We calculated the mean nearest-neighbour distance, density and band gap of 9 crystals that contain strontium with optB88-vdW, using SIESTA. The results are collected in the table. The mean atomic mass is given by the formula of each crystal and was not computed.

| crystal | structure | mean nearest-neighbour distance (Å) | mean atomic mass (u) | density (g/cm³) | band gap (eV) |
|---|---|---|---|---|---|
| SrH4O3 | Pmc2_1 | 1.205 | 17.46 | 3.137 | 4.41 |
| Sr2NbSnO6 | P4/mmm | 2.206 | 48.29 | 5.737 | 0.00 |
| Sr2HfSnO6 | P4/mmm | 2.228 | 56.84 | 6.715 | 2.07 |
| SrZn5 | P6/mmm | 2.717 | 69.09 | 6.300 | 0.00 |
| Ba3SrO4 | Pm-3m | 2.737 | 70.45 | 5.708 | 2.19 |
| Sr3As2 | Fdd2 | 3.076 | 82.54 | 3.730 | 0.85 |
| SrRu2As2 | I4/mmm | 2.645 | 87.92 | 7.214 | 0.00 |
| SrTe | rock salt | 3.343 | 107.61 | 4.781 | 2.09 |
| SrYPb6 | Fm-3m | 3.519 | 177.47 | 9.562 | 0.00 |

If one sorts the crystals by band gap, the density mostly moves the other way: a larger band gap tends to come with a lower density. The tendency does not hold for Sr2HfSnO6 and Sr2NbSnO6. With 2.07 eV against 0.00 eV, Sr2HfSnO6 has the larger band gap, but with 6.715 g/cm³ against 5.737 g/cm³, its density is higher. We also find the tendency broken for Ba3SrO4 relative to Sr3As2. Even though the band gap of Ba3SrO4 is larger (2.19 eV, against 0.85 eV for Sr3As2), the computed density of Ba3SrO4, 5.708 g/cm³, is higher than the 3.730 g/cm³ obtained for Sr3As2.